The table below lists the transverse speed of sound, Poisson's ratio and volume per atom of 7 crystals of space group P-62m, all calculated with SevenNet-l3i5 in SevenNet.

| crystal | transverse speed of sound (km/s) | Poisson's ratio | volume per atom (Å³) |
|---|---|---|---|
| RuRe5 | 2.071 | 0.39 | 14.92 |
| FeRhGe | 2.169 | 0.39 | 14.45 |
| Sc3TiO6 | 3.287 | 0.36 | 14.33 |
| FeRhSi | 2.452 | 0.37 | 13.57 |
| W6P5N | 2.718 | 0.32 | 13.47 |
| Ti3Co3Si2Ge | 3.268 | 0.31 | 13.19 |
| Ta5VN6 | 3.051 | 0.33 | 11.33 |

The volume per atom spans from 11.33 Å³ for Ta5VN6 up to 14.92 Å³ for RuRe5. As a rough rule in this table, the Poisson's ratio is higher for crystals whose volume per atom is larger, although not every pair follows it. The trend breaks for Sc3TiO6 relative to FeRhSi, where a larger volume per atom (14.33 Å³ rather than 13.57 Å³) comes with a Poisson's ratio that is lower, namely 0.36 rather than 0.37.